Table of densities of states near the Fermi level for crystals of space group P-6m2

For 9 crystals of space group P-6m2, the densities of states near the Fermi level were calculated with PBE, using GPAW 26.7.0 with local orbitals, and are given in the following table. Before these calculations, the structures were relaxed with PBEsol. The column of mean atomic masses does not derive from the calculations. It follows from the composition given by the formula.

| crystal | DOS within 0.2 eV of the Fermi level (states/eV per atom) | mean atomic mass (u) |
|---|---|---|
| ZrWC2 | 0.64 | 74.77 |
| Cu6PtIr | 0.56 | 96.07 |
| In2CO | 0.12 | 64.41 |
| Ti4AlSbC2 | 0.42 | 45.53 |
| Ga2CO | 0.09 | 41.86 |
| Sc2CO | 0.07 | 29.48 |
| Ti4AlSnC2 | 0.35 | 45.15 |
| WMoN2 | 0.51 | 76.95 |
| Ti4AlBiC2 | 0.45 | 56.43 |

With respect to the density of states near the Fermi level, the extremes are ZrWC2 at 0.64 states/eV per atom and Sc2CO at 0.07 states/eV per atom. A higher mean atomic mass goes, as a rule, with a higher density of states near the Fermi level. A counterexample is provided by In2CO and Ti4AlSbC2. The mean atomic mass is 64.41 u for In2CO and 45.53 u for Ti4AlSbC2, so that of In2CO is higher. The density of states near the Fermi level is 0.12 states/eV per atom for In2CO and 0.42 states/eV per atom for Ti4AlSbC2, so that of In2CO is lower. The mean density of states near the Fermi level is 0.09 states/eV per atom over the 3 crystals that contain oxygen and 0.49 states/eV per atom over the remaining ones. The calculations do not show which of these crystals can actually be prepared. Some have been described only theoretically.